Table of lattice parameter b, band gap and volume per atom: crystals of space group Pc

Calculated with PBE in CP2K, the lattice parameter b, band gap and volume per atom of 13 crystals of space group Pc are listed here. Calculated with PBE, volumes usually exceed measured ones slightly, so densities are slightly underestimated.

```
crystal     b (Å)  band gap (eV)  volume per atom (Å³)
CsRbCl8      7.59            2.4                 35.30
ZrHfSe4      6.74            0.7                 23.48
HfSnS4       6.38            0.2                 20.87
ZrHfS4       6.42            1.1                 20.09
Hf5Ti5Nb2    7.03            0.0                 19.70
Nb2AsP       4.84            0.0                 17.03
Ti2SiGe3     5.02            0.0                 15.77
WMoO6        5.45            1.7                 13.89
Ta2Nb4C3N3   6.01            0.0                 11.19
ZrTiO4       5.00            2.8                 11.18
ZrNbO4       5.23            0.0                 11.16
HfWO4        5.04            0.0                 10.97
HfGeO4       4.94            3.2                 10.70
```

As a rule, though not in every case, the crystals with a larger volume per atom also have a larger lattice parameter b. An exception is Nb2AsP. Its volume per atom, 17.03 Å³, is larger than that of ZrNbO4, 11.16 Å³, but its lattice parameter b, 4.84 Å, is smaller than the 5.23 Å of ZrNbO4. The volume per atom averages 11.58 Å³ among the 5 crystals that contain oxygen and 20.43 Å³ among the rest. The largest volume per atom is that of CsRbCl8, at 35.30 Å³, and the smallest is that of HfGeO4, at 10.70 Å³.